Table of volume per atom and density for crystals of space group C222

For 17 crystals of space group C222, the volume per atom and density were calculated with PBEsol using SIESTA. The results are collected in the following table. Mean atomic masses are also listed. They follow from the formula of each crystal rather than from the calculations.

```
crystal      volume per atom (Å³)  mean atomic mass (u)  density (g/cm³)
HfTiNb2Ge8                  16.31                  82.8             8.43
Zr3GeO8                     13.43                  39.5             4.89
La2Mg5Cd3                   25.40                  73.7             4.82
Mg3Cu5                      13.68                  48.8             5.93
Mg3Cu3Ag2                   15.31                  59.9             6.50
In6P5N                      23.84                  71.5             4.98
ZrHfGe2O8                   12.60                  45.2             5.96
Ge2Se6C                     30.87                  70.1             3.77
In3SbP2                     28.71                  88.0             5.09
Ta4Nb4SiCN4                 12.82                  85.1            11.02
HfSi2O6                     16.91                  36.7             3.61
In8CdPt                     24.83                 122.6             8.20
Ge2CO6                      13.19                  28.1             3.54
La2Mg7Cd                    26.34                  56.0             3.53
Mg3Ag5                      17.42                  76.5             7.30
Si2SnO6                     16.06                  30.1             3.11
Ti3NbO8                     11.75                  30.4             4.29
```

As a rule, though not without exceptions, a higher density is accompanied by a higher mean atomic mass. Against this tendency, ZrHfGe2O8 has a higher density than La2Mg5Cd3 (5.96 g/cm³ and 4.82 g/cm³) but a lower mean atomic mass (45.2 u and 73.7 u). The comparison between La2Mg5Cd3 and ZrHfGe2O8 shows that atomic mass alone does not determine density. The atoms of La2Mg5Cd3 occupy more volume, at 25.40 Å³ per atom as opposed to 12.60 Å³, and this is why La2Mg5Cd3 is the less dense crystal despite its heavier atoms. Of all crystals listed, Ta4Nb4SiCN4 shows the highest density (11.02 g/cm³). At the other end of the range stands Si2SnO6, with 3.11 g/cm³.